**Results for crystals of space group P4_2/mnm: density, band gap and mean nearest-neighbour distance**

Calculated values of density, band gap and mean nearest-neighbour distance follow for 11 crystals of space group P4_2/mnm. Method: LDA. Program: SIESTA. Mean atomic mass is not a calculated result. It follows from the formula.

```
crystal  density (g/cm³)  band gap (eV)  mean nearest-neighbour distance (Å)  mean atomic mass (u)
InP                  4.6            0.8                                 2.51                    73
WSe2                 9.0            0.0                                 2.48                   114
Ge                   4.7            0.9                                 2.46                    73
WS2                  7.7            0.0                                 2.34                    83
HfO2                 9.7            3.8                                 2.06                    70
WO2                 11.1            0.0                                 1.96                    72
MgO                  2.7            3.4                                 1.95                    20
TiO2                 4.4            1.8                                 1.93                    27
ZnO                  5.7            1.0                                 1.92                    41
VO2                  4.9            0.0                                 1.89                    28
SiO2                 4.3            5.7                                 1.76                    20
```

Taking the 3 crystals that contain tungsten, the band gap averages 0.0 eV, against 2.2 eV for the remainder. Crystals with a larger band gap mostly have a lower mean atomic mass. Ge and VO2 are an exception. The band gap of Ge, 0.9 eV, exceeds that of VO2, 0.0 eV, yet the mean atomic mass of Ge is higher: 73 u against 28 u. The same holds for HfO2 compared with TiO2. The band gap of HfO2, 3.8 eV, is larger than the 1.8 eV of TiO2, yet its mean atomic mass, 70 u, is higher than 27 u.

As a rule, LDA underestimates volumes slightly and hence overestimates densities.